Crystals that contain arsenic: density, bulk modulus and Poisson's ratio

The table holds calculated density, bulk modulus and Poisson's ratio. It covers 6 crystals that contain arsenic. The method is PET-OMAD-S, and the program is UPET. The column of mean atomic mass comes from the chemical formula alone.

```
crystal	structure	mean atomic mass (u)	density (g/cm³)	bulk modulus (GPa)	Poisson's ratio
In5Sb3As2	Imm2	108.9	5.7	46.4	0.2959
ZnInAsTe	R3m	95.7	5.6	49.9	0.2966
AlIn3As4	I-42m	83.9	5.2	56.3	0.2970
Al3SbAs2	Cm	58.8	3.9	60.2	0.2698
In3BAs4	P-43m	81.9	5.7	66.8	0.2927
AlGa3As2P2	Pm	56.0	4.3	71.7	0.2623
```

The bulk modulus ranges from 46.4 GPa for In5Sb3As2 to 71.7 GPa for AlGa3As2P2. Crystals with a higher mean atomic mass mostly have a lower bulk modulus. Compare In3BAs4 with Al3SbAs2. The mean atomic mass of In3BAs4, 81.9 u, is higher than the 58.8 u of Al3SbAs2. The bulk modulus of In3BAs4, 66.8 GPa, is higher than the 60.2 GPa of Al3SbAs2. This goes against the tendency. The 3 crystals that contain aluminium have a mean bulk modulus of 62.7 GPa. The others have a mean of 54.4 GPa.